### Table of ionisation energy, minimum direct gap and electron affinity: films that contain copper

The table gives ionisation energy, minimum direct gap and electron affinity for 10 films that contain copper, calculated with HSE06 in VASP. Before these calculations, all structures had been relaxed with r2SCAN.

| crystal | crystal structure | film | ionisation energy (eV) | minimum direct gap (eV) | electron affinity (eV) |
|---|---|---|---|---|---|
| TlCuSe2(110) | I-42d | 6.2 Å | 5.47 | 0.838 | 4.636 |
| CuSiAsS(11-20) | R3m | 7.5 Å | 5.80 | 1.543 | 4.540 |
| CuAgS(010) | Cmcm | 6.7 Å | 5.65 | 2.328 | 4.143 |
| CuBiSeO(100) | P4/nmm | 9.7 Å | 4.72 | 0.709 | 4.016 |
| CuInS2(110) | I-42d | 5.8 Å | 5.94 | 2.045 | 3.988 |
| Cu2O(311) | Pn-3m | 3.8 Å | 5.48 | 1.554 | 3.930 |
| GaCuSe2(110) | I-42d | 4.0 Å | 6.32 | 3.072 | 3.251 |
| Cu2S(001) | P4_32_12 | 10.4 Å | 5.27 | 2.186 | 3.090 |
| CuI(110) | zinc blende | 12.6 Å | 5.60 | 2.910 | 2.690 |
| LaCuO2(11-20) | R-3m | 3.9 Å | 5.12 | 3.729 | 1.424 |

As a rule, though not in every case, the crystals with a larger electron affinity have a smaller minimum direct gap. CuAgS(010) and Cu2O(311) go against this tendency. The electron affinity of CuAgS(010) is 4.143 eV and that of Cu2O(311) is 3.930 eV, but the minimum direct gap of CuAgS(010), 2.328 eV, is larger than that of Cu2O(311), 1.554 eV. The tendency likewise fails for CuSiAsS(11-20) against CuBiSeO(100): a larger electron affinity (4.540 eV against 4.016 eV) goes with a larger minimum direct gap (1.543 eV against 0.709 eV). CuBiSeO(100) and CuInS2(110) have nearly the same electron affinity, 4.016 eV and 3.988 eV, but clearly different minimum direct gaps, 0.709 eV and 2.045 eV. The minimum direct gap is largest for LaCuO2(11-20) and smallest for CuBiSeO(100).